Calculated band gaps of crystals that contain potassium

For this screening we calculated the band gaps of 8 crystals that contain potassium using PBEsol as implemented in PySCF 2.15.1, and the results are collected in the table. The mean atomic mass listed for each crystal is fixed by its formula and is not an outcome of the calculations.

| crystal | structure | band gap (eV) | mean atomic mass (u) |
|---|---|---|---|
| KH | rock salt | 3.28 | 20.05 |
| KNa2Sb | Heusler | 0.82 | 51.71 |
| K2Se3 | Cmc2_1 | 0.60 | 63.02 |
| KLaHf2O6 | Amm2 | 3.46 | 63.10 |
| K2Sn2Se5 | C2/c | 0.93 | 78.94 |
| KAg2Sb | Heusler | 0.00 | 94.15 |
| KHf2InSe6 | Amm2 | 0.00 | 98.47 |
| KW | CsCl type | 0.00 | 111.47 |

Take K2Se3 and KLaHf2O6. Their mean atomic mass is almost the same, 63.02 u and 63.10 u, but the band gap comes out clearly different, 0.60 eV and 3.46 eV. As a rule, though not without exceptions, a crystal with a higher mean atomic mass in this table has a smaller band gap. Not every crystal fits, though. KLaHf2O6 has a mean atomic mass of 63.10 u against 51.71 u for KNa2Sb, but its band gap, at 3.46 eV, is larger than the 0.82 eV of KNa2Sb.